### Crystals of space group Amm2: computed Debye temperature and mean nearest-neighbour distance

For 10 crystals of space group Amm2 we compute the Debye temperature and mean nearest-neighbour distance with MACE-MPA-0 in MACE. The table gives the values. The mean atomic mass does not come from the calculations. It follows from the formula.

| crystal | mean atomic mass (u) | elastic Debye temperature (K) | mean nearest-neighbour distance (Å) |
|---|---|---|---|
| Cs2Y2Hg2Se5S | 105.98 | 168.3 | 2.841 |
| SnPbBi2Cl2O4 | 87.88 | 183.1 | 2.497 |
| La2CdSi | 104.58 | 205.4 | 3.006 |
| Zn2Cu4GeSnSe8 | 75.50 | 235.7 | 2.447 |
| Mn3Cu3Sn2 | 74.11 | 290.9 | 2.642 |
| TaRuW | 155.29 | 291.9 | 2.690 |
| Ti3CoPd2Ge3 | 70.36 | 390.5 | 2.495 |
| Co9Cu | 59.39 | 460.0 | 2.478 |
| Sr2ScNbO6 | 40.91 | 479.7 | 2.115 |
| Ti4Cr4CN7 | 31.84 | 615.7 | 2.030 |

The Debye temperature and the mean atomic mass tend to run in opposite directions: where the Debye temperature is higher, the mean atomic mass is usually lower. A case that does not fit is the comparison of TaRuW (Debye temperature 291.9 K, mean atomic mass 155.29 u) with SnPbBi2Cl2O4 (Debye temperature 183.1 K, mean atomic mass 87.88 u), where the higher Debye temperature is accompanied by a higher mean atomic mass. Mn3Cu3Sn2 and TaRuW have nearly the same Debye temperature (290.9 K and 291.9 K), but clearly different values of the mean atomic mass (74.11 u and 155.29 u). Among the crystals, Ti4Cr4CN7 reaches the highest Debye temperature with 615.7 K, while Cs2Y2Hg2Se5S shows the lowest Debye temperature with 168.3 K. The 3 crystals that contain tin have a mean Debye temperature of 236.6 K, and the others have one of 373.1 K.